**A table of point defects in crystals that contain tungsten and their density of states near the Fermi level, distance to the site's neighbours, substitution energy and change in volume per atom**

Here are 13 point defects in crystals that contain tungsten with their density of states near the Fermi level, distance to the site's neighbours, substitution energy and change in volume per atom. None of these numbers were measured. They come from PBEsol calculations run in Quantum ESPRESSO.

| crystal | crystal structure | defect | DOS within 0.4 eV of the Fermi level (states/eV per atom) | mean distance to neighbours (Å) | substitution energy (eV) | change in volume (%) |
|---|---|---|---|---|---|---|
| W2Si3C5 | R3m | In-doped, cell of 40 atoms | 0.302 | 2.12 | 3.21 | 2.3 |
| HfW2 | cubic Laves | Sc-doped, cell of 24 atoms | 0.497 | 3.16 | 0.63 | 0.1 |
| WN | WC type | Nb-doped, cell of 36 atoms | 0.491 | 2.20 | -2.34 | 0.2 |
| WMoN2 | P3m1 | Ti-doped, cell of 32 atoms | 0.423 | 2.14 | -2.90 | -0.5 |
| WSiGe | I4mm | Sn-doped, cell of 27 atoms | 0.201 | 2.73 | 1.20 | 1.8 |
| TiPd2WSi4 | P4/mmm | Cu-doped, cell of 32 atoms | 0.461 | 2.79 | 0.93 | -0.4 |
| TiWN2 | P-6m2 | Bi-doped, cell of 36 atoms | 0.350 | 2.36 | 7.26 | 3.0 |
| W2C | P-31m | S-doped, cell of 27 atoms | 0.579 | 2.29 | 2.47 | 2.9 |
| W3Mo4 | R3m | Cr-doped, cell of 28 atoms | 0.584 | 2.68 | 0.33 | -0.9 |
| Al10WMo | P312 | Cd-doped, cell of 36 atoms | 0.226 | 2.83 | 1.25 | 1.1 |
| WMo2 | CdI2 type | Zr-doped, cell of 27 atoms | 0.576 | 2.77 | -0.12 | 1.1 |
| W2MoN3 | P-6m2 | B-doped, cell of 24 atoms | 0.474 | 2.19 | -1.04 | 0.6 |
| WSi2 | I4/mmm | Sn-doped, cell of 27 atoms | 0.139 | 2.69 | 2.25 | 2.5 |

Knowing the distance to the site's neighbours of a crystal in this table tells you little about its change in volume per atom. Similar distance to the site's neighbours does not mean similar change in volume per atom. Cr-doped W3Mo4 and Sn-doped WSi2 show this, with a distance to the site's neighbours of 2.68 Å and 2.69 Å but a change in volume per atom of -0.9 % and 2.5 %. Group the crystals by whether they contain nitrogen. The 4 that do have a mean distance to the site's neighbours of 2.22 Å. The others have 2.67 Å.

All defects here carry no charge. Their energies assume that atoms are exchanged with the pure elements.